Calculated band gaps: crystals that contain oxygen

The table below collects the band gaps for 8 crystals that contain oxygen, computed with WC in GPAW. For the structures, we used ones already relaxed with PBE, a separate method from the one used here. Unlike the other columns, the mean atomic mass follows from the formula alone.

| crystal | structure | mean atomic mass (u) | band gap (eV) |
|---|---|---|---|
| HgBiO2 | P6_3/mmc | 110.39 | 0.0 |
| SnO2 | P3_221 | 50.24 | 1.8 |
| Sc2ZnPbO6 | P-6m2 | 45.85 | 0.0 |
| La2AlFeO6 | P4/mmm | 45.66 | 0.0 |
| CuO | P4_2/mmc | 39.77 | 0.0 |
| SeO2 | P4_32_12 | 36.99 | 2.3 |
| SrTiO3 | I4/mcm | 36.70 | 1.9 |
| Li6MoSiO8 | Pm | 18.35 | 2.6 |

As a rough rule in this table, a larger band gap goes along with a lower mean atomic mass, with some exceptions. Not every pair fits. With 1.8 eV, SnO2 has a larger band gap than CuO (0.0 eV), and still its mean atomic mass of 50.24 u is higher than that of CuO, 39.77 u. Measured band gaps are usually larger than those calculated with WC.